# Table of outward shift of the neighbours, density of states near the Fermi level and defect formation energy for point defects in crystals that contain niobium

For 12 point defects in crystals that contain niobium, the table gives the outward shift of the neighbours, density of states near the Fermi level and defect formation energy as calculated with r2SCAN using VASP 6.6.1.

| crystal | crystal structure | defect | mean outward shift of neighbours (Å) | DOS within 0.4 eV of the Fermi level (states/eV per atom) | defect formation energy (eV) |
|---|---|---|---|---|---|
| TaNbC2 | P2/m | Ta vacancy (site 1 of 2), cell of 23 atoms | 0.06 | 0.29 | 4.5 |
| Nb3Sn | Pm-3n | Nb vacancy, cell of 31 atoms | 0.02 | 0.99 | 2.1 |
| NbAlWC | P-6m2 | Nb-on-W antisite, cell of 32 atoms | 0.02 | 0.40 | -1.4 |
| NbAl10Mo | R-3 | Mo vacancy, cell of 47 atoms | 0.01 | 0.25 | 3.2 |
| TaNb3N4 | Pmm2 | Nb-on-Ta antisite, cell of 32 atoms | 0.01 | 0.18 | -0.2 |
| Nb6C5N | P-31m | N-on-C antisite (site 3 of 3), cell of 36 atoms | 0.01 | 0.40 | -1.6 |
| Nb2W2Mo | I4/mmm | W-on-Mo antisite, cell of 25 atoms | 0.01 | 0.51 | 0.2 |
| TaNbCN | P3m1 | N-on-C antisite, cell of 36 atoms | 0.00 | 0.47 | -2.2 |
| Hf2TaNbN4 | P3m1 | Ta-on-Nb antisite, cell of 32 atoms | -0.02 | 0.23 | 0.2 |
| NbAl6W | Cmmm | Al vacancy (site 3 of 3), cell of 31 atoms | -0.03 | 0.13 | 0.6 |
| TaNb2Al12Mo | Pmmm | Al vacancy (site 3 of 6), cell of 31 atoms | -0.05 | 0.26 | 2.0 |
| HfTi2NbSi8 | Pm | Ti vacancy (site 1 of 2), cell of 23 atoms | -0.08 | 0.23 | 2.5 |

In this table, the density of states near the Fermi level and the defect formation energy show no clear relation. Crystals that contain nitrogen, 4 in number, average -1.0 eV in defect formation energy. The remaining ones average 1.7 eV. The defect formation energy ranges from -2.2 eV for the N-on-C antisite in TaNbCN to 4.5 eV for the Ta vacancy in TaNbC2.